Volumes per atom of crystals of space group R3m

We calculated volumes per atom for 11 crystals of space group R3m with PET-OMAD-S, using UPET, and put the results in the table below. The mean atomic mass is fixed by the formula alone and isn't an output of the calculations.

\begin{tabular}{lrr}
\hline
crystal & volume per atom (Å³) & mean atomic mass (u) \\
\hline
Si5GeC4 & 12.4 & 26.11 \\
Mg2Zn2CdO5 & 12.6 & 37.18 \\
K2TaNbO6 & 12.7 & 44.80 \\
VTlC2 & 14.2 & 69.84 \\
CuAgPdSn & 15.9 & 99.14 \\
AlGa4As4N & 20.0 & 61.96 \\
Zn3Hg2SeS4 & 22.1 & 80.45 \\
Tl4TeSeC2 & 25.0 & 131.01 \\
HgSbAs & 26.4 & 132.42 \\
Zn2Cd2TeSe3 & 26.6 & 90.01 \\
HfZnSb2 & 30.6 & 121.85 \\
\hline
\end{tabular}

The largest volume per atom in the table belongs to HfZnSb2, at 30.6 Å³, and the smallest to Si5GeC4, at 12.4 Å³. There's a general trend here: the higher the mean atomic mass, the larger the volume per atom, more or less. One exception is CuAgPdSn against Zn3Hg2SeS4: CuAgPdSn has the higher mean atomic mass (99.14 u versus 80.45 u), but its volume per atom is smaller, 15.9 Å³ versus 22.1 Å³. Tl4TeSeC2 and Zn2Cd2TeSe3 don't follow it either: Tl4TeSeC2 has the higher mean atomic mass, 131.01 u to 90.01 u for Zn2Cd2TeSe3, but a volume per atom of 25.0 Å³, which is smaller than the 26.6 Å³ of Zn2Cd2TeSe3. The 3 crystals that contain selenium have a mean volume per atom of 24.6 Å³, the rest 18.1 Å³.